# Minimum direct gaps across a set of crystals of space group C222

We calculated the minimum direct gaps of 11 crystals of space group C222 with HSE06@PBE, running the calculations in GPAW 26.7.0. The table gathers the results. The geometry of each crystal comes from an earlier relaxation with PBEsol, a separate method. One column needs no calculation at all: the mean atomic mass comes straight from the formula.

```
crystal    mean atomic mass (u)  minimum direct gap (eV)
Al5InSb6                     82                     1.76
Al3AsP2                      36                     2.17
ZrGe3O8                      36                     4.30
Si2SnO6                      30                     5.15
Hf2SnO6                      64                     5.40
ZrGe2O6                      37                     6.09
Hf2GeO6                      58                     6.21
ZrHf3O8                      63                     6.24
Zr2GeO6                      39                     6.35
MgBe2H6                       5                     6.63
Ba2YTaF12                    48                     7.37
```

If you look for a link between minimum direct gap and mean atomic mass here, you will not find a clear one. Of all the crystals listed, Ba2YTaF12 has the largest minimum direct gap and Al5InSb6 the smallest minimum direct gap, with 7.37 eV and 1.76 eV.